# Films with (010) faces that contain nitrogen and their band gap and ionisation energy

For 9 films with (010) faces that contain nitrogen, the table gives the band gap and ionisation energy. These values come from calculations with PBEsol, carried out in Quantum ESPRESSO 7.5.

| crystal | crystal structure | film | band gap (eV) | ionisation energy (eV) |
|---|---|---|---|---|
| CaLiN(010) | Pnma | 3.6 Å | 0.2 | 2.399 |
| YGa2InN4(010) | – | 12 Å, Y at the surface | 0.7 | 3.045 |
| YScIn2N4(010) | – | 9 Å, Y at the surface | 1.4 | 3.540 |
| Sc3AlInN5(010) | Imm2 | 9.0 Å | 0.9 | 4.047 |
| Sc2GaN3(010) | Immm | 6.7 Å | 0.9 | 4.111 |
| B4PN3(010) | Cm | 6.5 Å | 0.8 | 5.090 |
| GaInN2(010) | Cm | 8.4 Å | 0.8 | 5.537 |
| Al2GaN3(010) | – | 14 Å, Al at the surface | 2.3 | 5.650 |
| GaPN2O(010) | Cm | 13.2 Å | 2.9 | 7.226 |

As a rule, though not a strict one, the crystals with a higher ionisation energy are also those with a larger band gap. GaInN2(010) does not fit this tendency: its ionisation energy is higher than that of YScIn2N4(010) (5.537 eV against 3.540 eV), yet its band gap is smaller (0.8 eV against 1.4 eV). B4PN3(010) and Sc3AlInN5(010) also fail to follow the pattern. The values 5.090 eV and 4.047 eV give B4PN3(010) the higher ionisation energy, but B4PN3(010) reaches a band gap of 0.8 eV, which is smaller than the 0.9 eV of Sc3AlInN5(010).